This table covers 19 crystals with the fluorite structure. Its columns hold the volume per atom and density, which we obtain from PBE calculations in the unnamed plane-wave code. Unlike the other columns, the mean atomic mass is not a calculated result but follows from the formula.

\begin{tabular}{lrrr}
\hline
crystal & mean atomic mass (u) & volume per atom (Å³) & density (g/cm³) \\
\hline
HfPt2 & 189.55 & 20.42 & 15.4 \\
TiTl2 & 152.21 & 26.16 & 9.7 \\
TlRu2 & 135.51 & 19.74 & 11.4 \\
PbSe2 & 121.71 & 30.12 & 6.7 \\
PtSe2 & 117.67 & 20.74 & 9.4 \\
TiIn2 & 92.50 & 24.68 & 6.2 \\
VCd2 & 91.92 & 24.21 & 6.3 \\
SbAs2 & 90.53 & 26.04 & 5.8 \\
PbS2 & 90.44 & 26.07 & 5.8 \\
CsCu2 & 86.67 & 44.52 & 3.2 \\
PbF2 & 81.73 & 18.01 & 7.5 \\
PbO2 & 79.73 & 13.18 & 10.0 \\
CsSi2 & 63.03 & 35.49 & 2.9 \\
LiSe2 & 54.96 & 19.84 & 4.6 \\
ZrS2 & 51.78 & 20.48 & 4.2 \\
SbC2 & 48.59 & 13.56 & 6.0 \\
CdH2 & 38.14 & 11.05 & 5.7 \\
KAl2 & 31.02 & 35.25 & 1.5 \\
VH2 & 17.65 & 6.22 & 4.7 \\
\hline
\end{tabular}

On the whole, the crystals with the higher density also have the higher mean atomic mass. Compare PbO2 and TiIn2. The density of PbO2 is higher, 10.0 g/cm³ against 6.2 g/cm³, but its mean atomic mass is lower: 79.73 u against 92.50 u.

TiIn2 has heavier atoms, yet it is the less dense of the two. The reason is that its atoms take up more room, 24.68 Å³ against 13.18 Å³ for PbO2. Density is the mean atomic mass divided by the volume per atom, so the extra volume outweighs the extra mass. HfPt2 has the highest density in the table, 15.4 g/cm³, and KAl2 has the lowest density, 1.5 g/cm³.